The values below were calculated, not measured. They cover estimated Vickers hardness and formation energy for 16 crystals of space group Imm2 and were obtained with PET-OMat-S in UPET 0.3.1.

```
crystal,estimated Vickers hardness (GPa),formation energy (eV/atom)
Al3SbAs2,5.36,-0.3519
Ge7Sn3,4.93,0.0402
Ga5P4N,8.29,-0.3434
Ga5As4N,6.34,-0.2426
AlGa2In5As2N6,6.97,-0.0613
SiGe9,6.72,0.0063
B3SbAsP,15.79,0.0829
In3SbAs2,3.34,-0.1850
Al3GaSbAs3,5.41,-0.3420
In5As3P2,4.28,-0.2287
Al2InAs2N,5.72,-0.2991
SiGe7Sn2,5.33,0.0473
AlGa2SbAs2,5.06,-0.2690
GaIn2Sb3,2.92,-0.1141
Ga3As2P,6.20,-0.3567
AlGa2Sb2P,4.93,-0.2122
```

In formation energy, the table spanned −0.3567 eV/atom (Ga3As2P) to 0.0829 eV/atom (B3SbAsP). No clear relation between formation energy and estimated Vickers hardness was found in this table. Of the crystals listed, 3 contain germanium. Their mean formation energy was 0.0313 eV/atom, that of the others −0.2249 eV/atom.